Crystals that contain tin: formation energy, Poisson's ratio and shear modulus

Listed below are the formation energy, Poisson's ratio and shear modulus of 13 crystals that contain tin, as calculated in MACE with MACE-MPA-0+D3(BJ).

| crystal | structure | formation energy (eV/atom) | Poisson's ratio | shear modulus (GPa) |
|---|---|---|---|---|
| Sc2SiSnO7 | Cm | -2.9851 | 0.3245 | 46.9 |
| Sr2ZrSnO6 | Amm2 | -2.9515 | 0.3066 | 63.6 |
| Ba3HfSn2O9 | P-3m1 | -2.8603 | 0.2412 | 90.6 |
| Ba3ZrSn2O9 | Cmmm | -2.8021 | 0.2488 | 86.0 |
| SiSn3O8 | Immm | -2.0950 | 0.3069 | 89.1 |
| Li2SnTeO6 | R3 | -1.8142 | 0.2420 | 85.4 |
| SnPbO3 | Cmcm | -1.6388 | 0.2729 | 46.4 |
| MgSn7O8 | I4mm | -1.6119 | 0.3302 | 22.7 |
| HfSnSe2S2 | P2/m | -0.9521 | 0.2469 | 21.9 |
| MgSnS2 | I4mm | -0.9043 | 0.3399 | 21.3 |
| Sn3Se2S4 | Cm | -0.5014 | 0.2454 | 22.6 |
| Sn4Se3S5 | Cm | -0.4959 | 0.2337 | 22.8 |
| Zn2Sn2As3P | C2 | -0.1555 | 0.3304 | 27.4 |

Of the crystals in the table, Zn2Sn2As3P has the highest formation energy (-0.1555 eV/atom) and Sc2SiSnO7 the lowest (-2.9851 eV/atom). In most cases, a higher shear modulus is accompanied by a lower formation energy. SiSn3O8 departs from this tendency: its shear modulus is higher than that of Sc2SiSnO7 (89.1 GPa against 46.9 GPa), yet its formation energy is higher (-2.0950 eV/atom against -2.9851 eV/atom). Averaged over the 8 crystals that contain oxygen, the formation energy is -2.3449 eV/atom. For the others, the mean is -0.6018 eV/atom. In shear modulus, Sc2SiSnO7 and SnPbO3 are almost equal, at 46.9 GPa and 46.4 GPa. In formation energy, by contrast, they differ distinctly, at -2.9851 eV/atom and -1.6388 eV/atom.